## Crystals of space group Cmmm: band gap, mean nearest-neighbour distance and effective electron mass

The table below gives the band gap, mean nearest-neighbour distance and effective electron mass of 7 crystals of space group Cmmm, calculated with PBEsol in VASP 6.6.1. Of the quantities tabulated, only the mean atomic mass is obtained from the formula rather than calculated.

| crystal | mean atomic mass (u) | band gap (eV) | mean nearest-neighbour distance (Å) | electron mass (mₑ) |
|---|---|---|---|---|
| K2BiSbF12 | 40 | 3.15 | 2.041 | 2.04 |
| Li3TaNb2O9 | 35 | 1.79 | 2.013 | 0.40 |
| BaCa2Ti3O9 | 34 | 1.77 | 2.084 | 0.54 |
| Ba2SrHf3O9 | 69 | 3.55 | 2.232 | 0.46 |
| Sr3ZrHf2O9 | 57 | 3.52 | 2.214 | 0.48 |
| SrLi2TaNbO7 | 41 | 1.80 | 2.028 | 0.41 |
| Ba3ZrSn2O9 | 59 | 2.26 | 2.233 | 0.31 |

Of the crystals listed, Ba2SrHf3O9 has the largest band gap, at 3.55 eV, and BaCa2Ti3O9 the smallest band gap, at 1.77 eV. As a rule, though not without exceptions, the crystals with a higher mean atomic mass are also those with a larger band gap.

SrLi2TaNbO7 and K2BiSbF12 illustrate an exception: the mean atomic mass of SrLi2TaNbO7 (41 u) is higher than that of K2BiSbF12 (40 u), but the band gap of SrLi2TaNbO7 (1.80 eV) is smaller than that of K2BiSbF12 (3.15 eV). Splitting the table, the 3 entries that contain strontium average 2.96 eV in band gap, compared with 2.24 eV for the others.

With PBEsol, calculated band gaps tend to come out smaller than those measured.